Here we list 14 crystals of two elements together with their c-axis product of resistivity and mean free path and Drude plasma energy. The values are results of PBEsol calculations that we run in VASP.

```json
[
  {"crystal": "YSi2 (P6/mmm)", "c-axis product of resistivity and mean free path (×10⁻¹⁶ Ω m²)": 11.04, "Drude plasma energy (eV)": 6.85},
  {"crystal": "TaN (P-62m)", "c-axis product of resistivity and mean free path (×10⁻¹⁶ Ω m²)": 36.81, "Drude plasma energy (eV)": 3.25},
  {"crystal": "InAg5 (R32)", "c-axis product of resistivity and mean free path (×10⁻¹⁶ Ω m²)": 10.10, "Drude plasma energy (eV)": 7.40},
  {"crystal": "InPd5 (P-62m)", "c-axis product of resistivity and mean free path (×10⁻¹⁶ Ω m²)": 14.74, "Drude plasma energy (eV)": 4.64},
  {"crystal": "RuOs (P-3m1)", "c-axis product of resistivity and mean free path (×10⁻¹⁶ Ω m²)": 4.31, "Drude plasma energy (eV)": 8.48},
  {"crystal": "Li2Pd (P6/mmm)", "c-axis product of resistivity and mean free path (×10⁻¹⁶ Ω m²)": 7.17, "Drude plasma energy (eV)": 5.91},
  {"crystal": "AlIn (P4/mmm)", "c-axis product of resistivity and mean free path (×10⁻¹⁶ Ω m²)": 5.05, "Drude plasma energy (eV)": 11.87},
  {"crystal": "LiAu (NiAs type)", "c-axis product of resistivity and mean free path (×10⁻¹⁶ Ω m²)": 7.80, "Drude plasma energy (eV)": 5.73},
  {"crystal": "TlBi2 (P6/mmm)", "c-axis product of resistivity and mean free path (×10⁻¹⁶ Ω m²)": 8.18, "Drude plasma energy (eV)": 7.79},
  {"crystal": "RuOs (P-6m2)", "c-axis product of resistivity and mean free path (×10⁻¹⁶ Ω m²)": 4.45, "Drude plasma energy (eV)": 8.42},
  {"crystal": "OsO2 (rutile)", "c-axis product of resistivity and mean free path (×10⁻¹⁶ Ω m²)": 15.88, "Drude plasma energy (eV)": 3.40},
  {"crystal": "Nb3C2 (P-3m1)", "c-axis product of resistivity and mean free path (×10⁻¹⁶ Ω m²)": 20.77, "Drude plasma energy (eV)": 4.32},
  {"crystal": "CoIr (R-3m)", "c-axis product of resistivity and mean free path (×10⁻¹⁶ Ω m²)": 4.35, "Drude plasma energy (eV)": 7.89},
  {"crystal": "CoRh (P3m1)", "c-axis product of resistivity and mean free path (×10⁻¹⁶ Ω m²)": 9.60, "Drude plasma energy (eV)": 5.96}
]
```

Crystals with a larger c-axis product of resistivity and mean free path mostly have a lower Drude plasma energy. The tendency does not hold for YSi2 and LiAu. With 11.04 ×10⁻¹⁶ Ω m² against 7.80 ×10⁻¹⁶ Ω m², YSi2 has the larger c-axis product of resistivity and mean free path, yet its Drude plasma energy (6.85 eV) is higher than that of LiAu (5.73 eV). The Drude plasma energy ranges from 3.25 eV for TaN to 11.87 eV for AlIn.